Using VASP with PBE+U, we obtained the band gap on the k-point mesh, formation energy and lattice parameter a of 7 crystals of space group Cmcm that contain sulfur, listed below. A gap below 0.1 eV counts as zero. Mean atomic masses are taken from the chemical formulas rather than from the calculations.

| crystal | gap on the k-point mesh (eV) | formation energy (eV/atom) | a (Å) | mean atomic mass (u) |
|---|---|---|---|---|
| CsGdMgS3 | 2.91 | −1.929 | 4.169 | 68.44 |
| PrGdS3 | 0.65 | −2.343 | 3.952 | 78.87 |
| KGd2CuS4 | 1.03 | −1.893 | 4.005 | 68.17 |
| MnSO4 | 4.05 | −2.045 | 5.317 | 25.17 |
| CsGd2CuS4 | 1.08 | −1.869 | 4.055 | 79.90 |
| NiSO4 | 3.99 | −1.721 | 5.200 | 25.79 |
| EuTmCuS3 | 1.08 | −1.933 | 3.905 | 80.10 |

MnSO4 shows the largest lattice parameter a in the table, at 5.317 Å, while EuTmCuS3 shows the smallest, at 3.905 Å. Crystals with a larger lattice parameter a tend to have a larger band gap on the k-point mesh as well. The trend does not hold for KGd2CuS4 and EuTmCuS3. Although KGd2CuS4 has the larger lattice parameter a (4.005 Å versus 3.905 Å), its band gap on the k-point mesh of 1.03 eV is smaller than the 1.08 eV of EuTmCuS3. The mean lattice parameter a comes to 4.045 Å across the 4 crystals that contain gadolinium, and to 4.807 Å across the others.